Crystals of two elements and their calculated volume per atom and bulk modulus

Calculated volume per atom and bulk modulus for 10 crystals of two elements are given in the table. The calculations used r2SCAN as implemented in the unnamed plane-wave code.

```json
[
  {"crystal": "GaP", "structure": "R-3m", "volume per atom (Å³)": 20.4, "bulk modulus (GPa)": 80},
  {"crystal": "GaAs", "structure": "P4/mmm", "volume per atom (Å³)": 18.6, "bulk modulus (GPa)": 72},
  {"crystal": "Li2Se", "structure": "antifluorite", "volume per atom (Å³)": 17.9, "bulk modulus (GPa)": 35},
  {"crystal": "NbP", "structure": "I4_1md", "volume per atom (Å³)": 16.0, "bulk modulus (GPa)": 194},
  {"crystal": "Nb2O5", "structure": "C2/m", "volume per atom (Å³)": 14.0, "bulk modulus (GPa)": 153},
  {"crystal": "TiSi2", "structure": "Fddd", "volume per atom (Å³)": 14.0, "bulk modulus (GPa)": 147},
  {"crystal": "CoSi2", "structure": "fluorite", "volume per atom (Å³)": 12.5, "bulk modulus (GPa)": 197},
  {"crystal": "MgO", "structure": "P6_3mc", "volume per atom (Å³)": 11.9, "bulk modulus (GPa)": 112},
  {"crystal": "Ga2O3", "structure": "corundum", "volume per atom (Å³)": 9.6, "bulk modulus (GPa)": 234},
  {"crystal": "Be2C", "structure": "antifluorite", "volume per atom (Å³)": 6.7, "bulk modulus (GPa)": 210}
]
```

The highest bulk modulus in the table belongs to Ga2O3 (234 GPa), and the lowest to Li2Se (35 GPa). The volume per atom and the bulk modulus broadly move in opposite directions. Crystals with a larger volume per atom mostly have a lower bulk modulus. An exception is NbP: its volume per atom (16.0 Å³) is larger than that of MgO (11.9 Å³), yet its bulk modulus (194 GPa) is higher than that of MgO (112 GPa).